### Calculated mean nearest-neighbour distance, bulk modulus and Young's modulus of crystals of three elements

For 18 crystals of three elements, the mean nearest-neighbour distance, bulk modulus and Young's modulus were obtained from PET-OMat-S calculations in UPET 0.3.1 and are collected in the following table.

| crystal | structure | mean nearest-neighbour distance (Å) | bulk modulus (GPa) | Young's modulus (GPa) |
|---|---|---|---|---|
| Mg3PbS4 | Pm-3m | 2.75 | 64.0 | 99.9 |
| Ni3P2Cl2 | C2/m | 2.29 | 85.4 | 82.9 |
| Hf2Cr3N5 | I4/mmm | 2.06 | 200.5 | 292.7 |
| Ba4SeS3 | Pm-3m | 3.26 | 39.9 | 58.5 |
| TaAl2Co | Fmmm | 2.71 | 139.3 | 92.3 |
| Zr3VB4 | Pm | 2.12 | 179.4 | 335.7 |
| WMoO6 | P2_1 | 1.82 | 63.3 | 122.0 |
| MgZn3Se4 | Pm-3m | 2.71 | 72.5 | 94.6 |
| Sr3SeS2 | P-3m1 | 3.06 | 44.8 | 73.6 |
| V2SiGe3 | Amm2 | 2.63 | 141.3 | 235.5 |
| TaMnB4 | Pmmm | 1.94 | 262.1 | 374.9 |
| MnFe2Co9 | P4/mmm | 2.49 | 121.7 | 196.1 |
| Zr2FeCu3 | R-3m | 2.61 | 123.0 | 115.5 |
| WSiN2 | P3m1 | 1.82 | 278.2 | 393.5 |
| Hg2Re2O7 | Fd-3m | 2.04 | 172.9 | 215.9 |
| ThBiTe | P4/nmm | 3.26 | 65.4 | 72.2 |
| ZrNbSi2 | Pmmm | 2.67 | 136.6 | 143.3 |
| Si4Ge3Sn5 | P3m1 | 2.54 | 50.1 | 76.6 |

In most cases, the Young's modulus is lower where the mean nearest-neighbour distance is larger. A deviation is observed for ZrNbSi2 compared with Ni3P2Cl2. Its mean nearest-neighbour distance is larger (2.67 Å against 2.29 Å), but its Young's modulus (143.3 GPa) is higher than that of Ni3P2Cl2 (82.9 GPa).